# Crystals that contain gallium compared by Poisson's ratio, elastic constant C12 and elastic constant C11

Listed here are 10 crystals that contain gallium with their Poisson's ratio, elastic constant C12 and elastic constant C11, all calculated at the MACE-MPA-0 level using MACE.

```
crystal,Poisson's ratio,C12 (GPa),C11 (GPa)
GaNi4CuSe8 (F-43m),0.3353,60.2,98.1
TaGaO4 (I4_1/amd),0.3435,96.1,443.1
ScGaO3 (R3c),0.3060,149.8,303.6
ScGa5N6 (R3),0.2627,105.5,275.7
Al2GaB3Sb6 (P3m1),0.3215,41.5,90.8
Sr3Ga2O6 (I4/mmm),0.2950,122.1,160.2
Ga4C (R-3m),0.3193,25.1,52.4
MgGa3 (Cu3Au type),0.3929,39.6,60.5
Sc3GaN (Pm-3m),0.1905,65.1,214.2
Al4GaCuO8 (F-43m),0.3020,152.7,280.4
```

The highest elastic constant C12 belongs to Al4GaCuO8 (152.7 GPa), the lowest elastic constant C12 to Ga4C (25.1 GPa). In most cases a crystal with a higher elastic constant C12 also has a higher elastic constant C11. Compare Sr3Ga2O6 and TaGaO4: 122.1 GPa against 96.1 GPa for the elastic constant C12, but 160.2 GPa against 443.1 GPa for the elastic constant C11, so the elastic constant C11 of Sr3Ga2O6 is lower despite its higher elastic constant C12. Of the crystals listed, 4 contain oxygen. Their mean elastic constant C12 is 130.2 GPa, compared with 56.2 GPa for the rest.